Calculated maximum shift of a host atom and outward shift of the neighbours of arsenic vacancies in crystals that contain phosphorus

For 9 arsenic vacancies in crystals that contain phosphorus, the maximum shift of a host atom and outward shift of the neighbours given here were obtained from r2SCAN calculations carried out with VASP 6.6.1.

| crystal | crystal structure | defect | max. shift of a host atom (Å) | mean outward shift of neighbours (Å) |
|---|---|---|---|---|
| AlGa2AsP2 | P3m1 | As vacancy, cell of 23 atoms | 0.3 | -0.151 |
| In3AsPN | P3m1 | As vacancy, cell of 23 atoms | 0.3 | -0.177 |
| In5As4P | R3m | As vacancy (site 3 of 4), cell of 29 atoms | 0.4 | -0.309 |
| AlGaAsP | Pmm2 | As vacancy, cell of 31 atoms | 0.4 | -0.236 |
| AlIn2AsP2 | Imm2 | As vacancy, cell of 29 atoms | 0.5 | -0.104 |
| Al7Sb2As2P3 | R3m | As vacancy (site 2 of 2), cell of 55 atoms | 0.5 | -0.317 |
| In2AsP | Pm | As vacancy (site 1 of 3), cell of 23 atoms | 0.5 | -0.182 |
| Ga3In3As5P | Pmm2 | As vacancy (site 1 of 3), cell of 23 atoms | 0.6 | -0.207 |
| Ga2InAsP2 | Cm | As vacancy, cell of 35 atoms | 0.7 | -0.158 |

No consistent pattern links the outward shift of the neighbours to the maximum shift of a host atom among the crystals listed. Of all the crystals in the table, the As vacancy in AlIn2AsP2 shows the largest outward shift of the neighbours (-0.104 Å) and the As vacancy in Al7Sb2As2P3 the smallest (-0.317 Å).